For 6 sheets that contain phosphorus, the work function and net spin moment per atom given here were obtained from calculations with PBE, performed in GPAW. Structural relaxation preceded these calculations and was performed with PBEsol.

```json
[
  {"crystal": "VSbP2Cl2", "work function (eV)": 5.613, "net moment per atom (μB)": 0.25},
  {"crystal": "CdFePBr", "work function (eV)": 5.296, "net moment per atom (μB)": 0.76},
  {"crystal": "RuPO3", "work function (eV)": 5.209, "net moment per atom (μB)": 0.14},
  {"crystal": "Mn2P2Se5S", "work function (eV)": 4.659, "net moment per atom (μB)": 0.90},
  {"crystal": "MnPSe3", "work function (eV)": 4.645, "net moment per atom (μB)": 0.90},
  {"crystal": "TiPO3", "work function (eV)": 4.456, "net moment per atom (μB)": 0.18}
]
```

Of all the entries, VSbP2Cl2 shows the largest work function (5.613 eV), while TiPO3 shows the smallest work function (4.456 eV). In the present set, the work function offers no clear indication of the net spin moment per atom.